The following table gives mean nearest-neighbour distance and density for 12 crystals that contain barium, as calculated by the unnamed code at the PBE+U level.

| crystal | structure | mean nearest-neighbour distance (Å) | density (g/cm³) |
|---|---|---|---|
| BaSrTi2O6 | R3m | 2.0942 | 5.4 |
| Ba2TiSnO6 | Pmm2 | 2.1537 | 6.4 |
| Ba2HfTiO6 | Pmm2 | 2.1564 | 7.0 |
| Ba2ZrTiO6 | Pmm2 | 2.1567 | 5.9 |
| BaSrZrTiO6 | F-43m | 2.1823 | 5.6 |
| Ba2TiSnO6 | P4/mmm | 2.1926 | 6.5 |
| Ba2HfTiO6 | P4/mmm | 2.1961 | 7.1 |
| Ba2TiPbO6 | P4/mmm | 2.2072 | 7.1 |
| BaSrZr2O6 | R3m | 2.2269 | 5.6 |
| Ba2HfNbO6 | P4/mmm | 2.2428 | 7.4 |
| Ba2ZrHfO6 | P4/mmm | 2.2801 | 7.1 |
| Ba2HfPbO6 | P4/mmm | 2.2881 | 8.1 |

Among the crystals listed, mean nearest-neighbour distance is largest for Ba2HfPbO6 and smallest for BaSrTi2O6, with 2.2881 Å and 2.0942 Å respectively. Crystals with a larger mean nearest-neighbour distance tend to have a higher density. BaSrZr2O6 departs from the tendency relative to Ba2HfTiO6 (Pmm2): mean nearest-neighbour distance 2.2269 Å against 2.1564 Å, density 5.6 g/cm³ against 7.0 g/cm³. Its density is thus lower although its mean nearest-neighbour distance is larger.